Computed density of states near the Fermi level, maximum shift of a host atom and outward shift of the neighbours across point defects in crystals that contain tungsten

The calculations used PBE+D3(BJ) in VASP 6.6.1 and cover 11 point defects in crystals that contain tungsten. For each, the table gives the density of states near the Fermi level, maximum shift of a host atom and outward shift of the neighbours.

```
crystal    crystal structure                                             defect  DOS within 0.4 eV of the Fermi level (states/eV per atom)  max. shift of a host atom (Å)  mean outward shift of neighbours (Å)
VWMo2Se8               P-6m2         Se vacancy (site 2 of 4), cell of 35 atoms                                                        0.2                          1.548                                   0.4
TaW3Se8                P-6m2   Se-on-W antisite (site 2 of 2), cell of 36 atoms                                                        0.3                          0.189                                   0.1
TaWSe2S2                P3m1                 Se-on-W antisite, cell of 24 atoms                                                        0.5                          0.190                                   0.1
NbWSeS3                 P3m1                 Se-on-W antisite, cell of 24 atoms                                                        0.5                          0.188                                   0.1
NbWSe2S2                P3m1                  S-on-W antisite, cell of 24 atoms                                                        0.5                          0.177                                   0.1
TaW3Se4S4               P3m1          W vacancy (next to 6 S), cell of 35 atoms                                                        0.3                          0.299                                   0.0
TaWS4                  P-6m2                 Ta-on-W antisite, cell of 24 atoms                                                        0.4                          0.028                                   0.0
TaWSe3S                 P3m1                        W vacancy, cell of 23 atoms                                                        0.7                          0.119                                   0.0
ReWMo2Se8               Pmm2  Re-on-Mo antisite (site 1 of 2), cell of 24 atoms                                                        0.3                          0.021                                   0.0
ReWMo2S8                Pmm2  Re-on-Mo antisite (site 1 of 2), cell of 24 atoms                                                        0.2                          0.084                                   0.0
TiWMo2Se8              P-6m2         Se vacancy (site 4 of 4), cell of 35 atoms                                                        0.2                          0.081                                  −0.1
```

Of all crystals listed, the Se vacancy in VWMo2Se8 has the largest maximum shift of a host atom (1.548 Å), while the Re-on-Mo antisite in ReWMo2Se8 has the smallest maximum shift of a host atom (0.021 Å). The outward shift of the neighbours mostly increases with the maximum shift of a host atom, so a larger maximum shift of a host atom usually means a larger outward shift of the neighbours. The tendency does not hold for the W vacancy in TaW3Se4S4 and the S-on-W antisite in NbWSe2S2. Although the W vacancy in TaW3Se4S4 has a larger maximum shift of a host atom, 0.299 Å compared with 0.177 Å, its outward shift of the neighbours of 0.0 Å is smaller than the 0.1 Å of the S-on-W antisite in NbWSe2S2. Another counterexample is the Se vacancy in TiWMo2Se8. Although its maximum shift of a host atom (0.081 Å) is larger than that of the Re-on-Mo antisite in ReWMo2Se8 (0.021 Å), its outward shift of the neighbours (−0.1 Å) is smaller than that of the Re-on-Mo antisite in ReWMo2Se8 (0.0 Å).